### Calculated density, shear modulus, mean nearest-neighbour distance and maximum zone-centre phonon frequency without LO shift of crystals with the cubic Laves structure

Using r2SCAN as implemented in the unnamed code, we computed the density, shear modulus, mean nearest-neighbour distance and maximum zone-centre phonon frequency without LO shift of 8 crystals with the cubic Laves structure. The table below summarizes these values.

```
crystal,density (g/cm³),shear modulus (GPa),mean nearest-neighbour distance (Å),"max. phonon at Γ, no LO shift (cm⁻¹)"
ThRu2,12.963,9,2.8544,241
ThCo2,12.597,38,2.6818,245
LuNi2,11.308,59,2.6184,287
TaNb2,10.974,60,2.8524,352
NbZn2,8.409,98,2.6433,330
LaAl2,4.763,49,3.0407,314
BaAl2,4.124,33,3.1816,240
SrAl2,3.332,41,3.0901,289
```

Crystals with a higher maximum zone-centre phonon frequency without LO shift tend to have a higher shear modulus as well. The trend does not hold for ThRu2 and BaAl2. Although the maximum zone-centre phonon frequency without LO shift of ThRu2, 241 cm⁻¹, is higher than that of BaAl2, 240 cm⁻¹, its shear modulus is lower, at 9 GPa against 33 GPa. Of all the entries, NbZn2 reaches the highest shear modulus, 98 GPa, whereas ThRu2 shows the lowest, 9 GPa.